### Table of density and lattice parameter a for crystals of space group P4/mbm

Calculations with rigid-ion Morse in LAMMPS provide the density and lattice parameter a of 7 crystals of space group P4/mbm, which are given in the table below. Of the quantities listed, only the mean atomic mass is obtained from the formula rather than from the calculations. Calculations such as these say nothing about whether each crystal can be made, and some of the crystals exist only on paper.

```
crystal,density (g/cm³),mean atomic mass (u),a (Å)
SrZrO3,5.33,45,5.82
SrSnO3,6.31,51,5.73
ScAlO3,4.04,24,5.32
Sr2TiSnO6,5.71,44,5.65
Sr2ZrSnO6,5.81,48,5.78
Sr2ZrTiO6,5.20,41,5.72
SrTiO3,5.05,37,5.55
```

Of the crystals listed, SrZrO3 has the largest lattice parameter a, 5.82 Å, and ScAlO3 the smallest, 5.32 Å. In general, a higher mean atomic mass goes together with a larger lattice parameter a. Not every pair follows this pattern. For SrSnO3 the mean atomic mass is 51 u and for SrZrO3 it is 45 u, so SrSnO3 has the higher mean atomic mass, yet the lattice parameter a of SrSnO3, 5.73 Å, is smaller than the 5.82 Å of SrZrO3.